**Results for point defects in crystals that contain sulfur: change in volume per atom and distance to the site's neighbours**

Using MACE with MACE-MPA-0, I calculated the change in volume per atom and distance to the site's neighbours of 15 point defects in crystals that contain sulfur, as listed below.

```
crystal    crystal structure                      defect  change in volume (%)  mean distance to neighbours (Å)
CuCSN                 P6_3mc  Se-doped, cell of 32 atoms                 3.893                             1.71
CuAsS                   Pnma  Ni-doped, cell of 24 atoms                −1.047                             2.23
ReTeS                  F-43m   V-doped, cell of 24 atoms                 0.209                             2.28
Mg4Te2SeS                 Pm   P-doped, cell of 32 atoms                 0.545                             2.49
ZnCdHgS3                  Cm  As-doped, cell of 36 atoms                 0.863                             2.58
CdSnS3                   R32  Sb-doped, cell of 30 atoms                 0.679                             2.65
LiTaS2              P6_3/mmc  Na-doped, cell of 32 atoms                 2.098                             2.68
Ga2TeS2               I4_1md  Sb-doped, cell of 40 atoms                 0.076                             2.69
Zn5Se2S3               I-4m2  Bi-doped, cell of 50 atoms                 1.987                             2.72
GeSnSeS3                C2/m  Cl-doped, cell of 24 atoms                 1.871                             2.79
Cd5HgTe5S               P3m1  Sb-doped, cell of 36 atoms                 0.013                             2.83
K2Sb4S7                 C2/c  Pb-doped, cell of 26 atoms                 1.736                             2.89
KCrS2                   R-3m  Sr-doped, cell of 28 atoms                −1.066                             3.02
SnS2                   Fd-3m   I-doped, cell of 48 atoms                 1.956                             3.04
La3SO3                   R-3  Sb-doped, cell of 28 atoms                 3.893                             3.17
```

With almost equal distance to the site's neighbours, 3.02 Å for Sr-doped KCrS2 and 3.04 Å for I-doped SnS2, the two still differed clearly in change in volume per atom, −1.066 % against 1.956 %. The change in volume per atom did not follow the distance to the site's neighbours in any clear way here. Averaged over the 4 crystals that contain tellurium, the change in volume per atom was 0.211 %. For the others the mean was 1.533 %.